## Point defects in crystals that contain phosphorus compared by change in volume per atom and distance to the site's neighbours

Here we look at 18 point defects in crystals that contain phosphorus. For each one, the change in volume per atom and distance to the site's neighbours were computed with GFN1-xTB, using tblite 0.8.0, and the results are collected in the table.

```
crystal       crystal structure                                                                defect  change in volume (%)  mean distance to neighbours (Å)
AlIn6As2P5                  R3m                                                              16.7% Si                −4.205                            2.403
Al2InP3                  Cmc2_1                                            Sn-doped, cell of 36 atoms                −1.398                            2.649
In2AsP                      R3m    Pb-doped, +3% biaxial strain in the (0001) plane, cell of 28 atoms                −0.498                            2.679
AlP                        Imm2     As-doped, −1% biaxial strain in the (110) plane, cell of 32 atoms                −0.055                            2.436
Al4InAs2P3                 Imm2                                            Ge-doped, cell of 30 atoms                 0.113                            2.537
AlInAsP                     R3m  Zn-doped, −1.5% biaxial strain in the (0001) plane, cell of 28 atoms                 0.262                            2.510
Al5GaSbAs3P2                 Cm                                                                10% Zn                 0.359                            2.652
GaAlP2                       Cm                                            Zn-doped, cell of 24 atoms                 0.408                            2.530
Al2Ga3As2P3                 R3m                                            In-doped, cell of 30 atoms                 0.527                            2.647
InP                   rock salt                                            Sn-doped, cell of 54 atoms                 0.535                            2.881
Al4AsP3                      Pm                                                              6.25% Ge                 0.796                            2.564
In4SbAsP2                 P-42m                                            Te-doped, cell of 32 atoms                 0.832                            2.841
Ga2In2AsP3                  R3m                                                              16.7% Ge                 0.891                            2.532
In4AsP3                     R3m                                            Pb-doped, cell of 32 atoms                 1.226                            2.637
B5As2P3                    Imm2                                                               16.7% S                 1.287                            2.061
Al2AsP                     P3m1                                            Cd-doped, cell of 36 atoms                 1.767                            2.688
Al4GaP5                     I-4                                                              6.67% Se                 2.501                            2.525
Ga2AsP                      R3m                                                                 25% S                 2.674                            2.502
```

For distance to the site's neighbours and change in volume per atom, this table shows no clear relation. A mean change in volume per atom of −0.249 % for the 9 crystals that contain indium stands against 1.140 % for all the others.